Results for films with (010) faces that contain oxygen: surface energy and band gap

I calculated the surface energy and band gap of 17 films with (010) faces that contain oxygen with PBEsol, using the unnamed code, and the values are collected below.

```
crystal	crystal structure	film	surface energy (J/m²)	band gap (eV)
LaTaO4(010)	P2/c	11.3 Å	0.65	3.847
SiO2(010)	Pna2_1	10.6 Å	2.02	3.760
ZrO2(010)	Pca2_1	15.2 Å	1.79	3.403
NbGaO4(010)	Cmmm	6.7 Å	0.23	2.906
La2ScInO6(010)	P2_1/c	11.7 Å	1.10	2.876
Mg4ZnO5(010)	Immm	6.3 Å	0.96	2.684
NaHO(010)	P2_1/m	5.1 Å	0.50	2.545
Ba2LaTaO6(010)	C2/m	9.1 Å	1.18	2.197
SrZnO2(010)	Pnma	6.6 Å	0.99	1.784
NbVO5(010)	Cm	5.5 Å	0.54	1.752
Na2PbO2(010)	P2_12_12_1	6.8 Å	0.92	1.472
MgVO3(010)	Cmcm	20.3 Å	0.81	0.636
Nb2Cu3O8(010)	P-1	4.8 Å	1.27	0.324
PbO2(010)	Pbcn	14.8 Å	0.98	0.160
ScWO4(010)	Cmmm	13.9 Å	0.65	0.000
LiGaCo2O4(010)	C2/m	5.7 Å	0.79	0.000
TiTa2NbO8(010)	Imm2	6.9 Å	0.88	0.000
```

Across these crystals, the band gap shows no clear dependence on the surface energy. SrZnO2(010) and PbO2(010) have nearly the same surface energy (0.99 J/m² and 0.98 J/m²) but clearly different band gaps (1.784 eV and 0.160 eV).